The 8 point defects in crystals that contain aluminium below are listed with their maximum atomic spin moment, outward shift of the neighbours and maximum shift of a host atom, computed by PBEsol in the unnamed code.

| crystal | crystal structure | defect | max. spin moment of an atom (μB) | mean outward shift of neighbours (Å) | max. shift of a host atom (Å) |
|---|---|---|---|---|---|
| AlN | wurtzite | N vacancy, cell of 47 atoms | 0.042 | 0.0 | 0.1 |
| FeAl2O4 | spinel | O vacancy, cell of 27 atoms | 3.168 | −0.1 | 0.4 |
| MnZnAl4Te8 | C2 | Al vacancy (site 2 of 2), cell of 27 atoms | 3.802 | −0.3 | 0.5 |
| Al5Co4Pt | P4/mmm | Co-on-Al antisite (site 3 of 3), cell of 40 atoms | 1.660 | 0.0 | 0.0 |
| NbAlCo2 | Heusler | Co-on-Nb antisite, cell of 32 atoms | 1.448 | 0.0 | 0.0 |
| Al4AsP3 | Amm2 | P vacancy (site 2 of 2), cell of 31 atoms | 0.066 | −0.1 | 0.4 |
| TaNbAl2N4O2 | P1 | N vacancy (site 1 of 4), cell of 29 atoms | 0.129 | −0.1 | 0.2 |
| AlCo | C2/m | Al-on-Co antisite, cell of 36 atoms | 0.387 | 0.0 | 0.1 |

Averaged over the 3 crystals that contain cobalt, the maximum shift of a host atom is 0.0 Å. The average over the others is 0.3 Å. Crystals with a larger maximum shift of a host atom tend to have a smaller outward shift of the neighbours.